Band gaps of crystals that contain aluminium, computed values

The band gaps of the 10 crystals that contain aluminium in the following table are calculated values, obtained with r2SCAN as implemented in VASP 6.6.1. The crystal structures used here had been relaxed beforehand with PBE. The mean atomic mass is fixed by the formula of each crystal and is therefore not a calculated quantity.

| crystal | band gap (eV) | mean atomic mass (u) |
|---|---|---|
| Al7Cu3Ir2Ru2 (P4mm) | 0.0 | 69.01 |
| YAl2P (P6_222) | 0.0 | 43.46 |
| LaTiAl2O6 (P-3m1) | 0.0 | 33.67 |
| Al8Ni2PtRu (C2) | 0.0 | 52.45 |
| Al3B5P4N4 (Cm) | 0.0 | 19.68 |
| AlInBN3 (P3m1) | 0.4 | 32.44 |
| AlGa2In3N6 (Cm) | 1.0 | 49.58 |
| AlGaInP3 (P3m1) | 1.4 | 50.74 |
| Al4C3 (R-3m) | 1.7 | 20.57 |
| ZnAl2Se4 (Aem2) | 2.4 | 62.18 |

No evident connection between the mean atomic mass and the band gap emerges from these data.

The calculations do not establish that each of these crystals can be made, and some of them have so far existed only on paper.